## Distance to the site's neighbours and change in volume per atom of point defects in crystals that contain bismuth

The following table collects calculated distance to the site's neighbours and change in volume per atom for 13 point defects in crystals that contain bismuth. We obtain them with rev-vdW-DF2 in VASP.

```
crystal     crystal structure                      defect  mean distance to neighbours (Å)  change in volume (%)
AgBiSCl2                 Cmcm  Sn-doped, cell of 30 atoms                           3.0041                  -0.9
GaGe2BiTe5               P3m1                      20% Br                           3.2615                   2.2
ScGe2BiTe5                R3m                      25% Al                           2.7535                  -1.3
Bi4As2Se3               P-3m1  Si-doped, cell of 36 atoms                           2.9349                  -1.2
BiSbTe2Se                C2/m                      25% Br                           3.0934                   0.8
BiBr3                    C2/m  Pb-doped, cell of 32 atoms                           2.9161                  -0.6
MnBi2Te2S2                R3m                      25% Sn                           2.9089                  -2.3
BiSbTeSe2                 R3m                      25% Ti                           2.7477                  -1.9
BiSI                     Pnma  Cl-doped, cell of 24 atoms                           2.9108                  -1.6
Ge2BiSbTe5               P3m1                      20% As                           2.8354                  -5.7
Ge2Bi2Te5               P-3m1   P-doped, cell of 36 atoms                           2.8596                  -2.2
GeBi3SbTe7               P3m1   I-doped, cell of 36 atoms                           3.2596                   1.0
Ge2BiAsTe5               P3m1                       5% Br                           3.1152                  -0.3
```

The smallest change in volume per atom belongs to Ge2BiSbTe5 with 20% As (-5.7 %), the largest change in volume per atom to GaGe2BiTe5 with 20% Br (2.2 %). As a rule, the change in volume per atom is larger where the distance to the site's neighbours is larger. MnBi2Te2S2 with 25% Sn runs against this tendency: its distance to the site's neighbours is larger than that of ScGe2BiTe5 with 25% Al (2.9089 Å against 2.7535 Å), yet its change in volume per atom is smaller (-2.3 % against -1.3 %).